## Point defects in crystals that contain boron: maximum atomic spin moment and gap between filled and empty levels

The table lists maximum atomic spin moment and gap between filled and empty levels for 6 point defects in crystals that contain boron. All values were obtained from AM05 calculations in VASP. Geometry relaxation had been carried out with r2SCAN before these calculations.

```
crystal	crystal structure	defect	max. spin moment of an atom (μB)	gap between filled and empty levels (eV)
CsBe2BO3F2	R32	Cl-doped, cell of 36 atoms	0.26	0.05
RbBe2BO3F2	R32	F vacancy, cell of 35 atoms	0.16	0.91
Mg3BN3	P4/mmm	B interstitial, cell of 57 atoms	0.06	0.02
CuBC4N4	P-43m	Cd-doped, cell of 40 atoms	0.04	0.00
AgBC4N4	P-43m	Se-doped, cell of 40 atoms	0.34	0.00
RhBO3	R-3c	Pt-doped, cell of 40 atoms	0.36	0.00
```

Across these crystals, maximum atomic spin moment does not follow gap between filled and empty levels in any evident way. A mean gap between filled and empty levels of 0.32 eV is found for the 3 crystals that contain oxygen. The remaining crystals average 0.01 eV.